The table lists minimum direct gap and ionisation energy for 12 films with (11-20) faces, calculated with PBE+D3(BJ) in Quantum ESPRESSO. All geometries come from a prior relaxation with PBE.

| crystal | crystal structure | film | minimum direct gap (eV) | ionisation energy (eV) |
|---|---|---|---|---|
| LiCl(11-20) | wurtzite | 9.8 Å | 5.86 | 7.56 |
| Na3BrCl2(11-20) | P-6m2 | 6.0 Å | 3.99 | 6.23 |
| LaLuO3(11-20) | P3m1 | 7.5 Å | 3.08 | 4.18 |
| MgZnO2(11-20) | P3m1 | 6.6 Å | 2.24 | 5.83 |
| Zn2TeSe(11-20) | P3m1 | 8.4 Å | 1.85 | 5.53 |
| MgSiN2(11-20) | R3m | 6.2 Å | 1.70 | 4.96 |
| CdTe(11-20) | wurtzite | 11.6 Å | 1.40 | 5.36 |
| In2AsP(11-20) | R3m | 8.6 Å | 0.98 | 5.06 |
| Ga2SbAs(11-20) | R3m | 8.5 Å | 0.84 | 4.72 |
| Hg3TeSeS(11-20) | P3m1 | 8.9 Å | 0.66 | 5.28 |
| Cs2O(11-20) | – | 8 Å, Cs at the surface | 0.63 | 2.02 |
| CsRbO(11-20) | – | 8 Å, Rb at the surface | 0.40 | 1.83 |

The ionisation energy is highest for LiCl(11-20) at 7.56 eV and lowest for CsRbO(11-20) at 1.83 eV. The ionisation energy and the minimum direct gap tend to increase together across the table.

Counterexample: CdTe(11-20), ionisation energy 5.36 eV, minimum direct gap 1.40 eV, against LaLuO3(11-20), ionisation energy 4.18 eV, minimum direct gap 3.08 eV. The ionisation energy is higher for CdTe(11-20), the minimum direct gap smaller. Mean ionisation energy: 3.46 eV for the 4 entries that contain oxygen, 5.59 eV for the rest.